For 9 crystals that contain vanadium, the density and bulk modulus were calculated with CHGNet 0.3.0, using the chgnet package. The values are given in the table below.

```
crystal	structure	density (g/cm³)	bulk modulus (GPa)
Ta3VO8	P2/m	8.19	141
Ta3VO10	P1	7.40	91
Ta2NbVO8	Cmm2	7.24	166
Sr3HfVO7	I4mm	5.92	126
Na2VOsO6	R-3	5.79	123
NbVIn2O8	P2	5.74	123
HfTi2VO8	Pmmm	5.65	221
TaV3O10	P1	5.13	63
TiVO4	Pmmm	4.28	184
```

- Of the crystals listed, HfTi2VO8 has the highest bulk modulus, at 221 GPa, and TaV3O10 the lowest, at 63 GPa.
- No consistent connection is found between the density and the bulk modulus of the crystals listed.
- NbVIn2O8 (density 5.74 g/cm³, bulk modulus 123 GPa) and HfTi2VO8 (density 5.65 g/cm³, bulk modulus 221 GPa) agree closely in the first property but not in the second.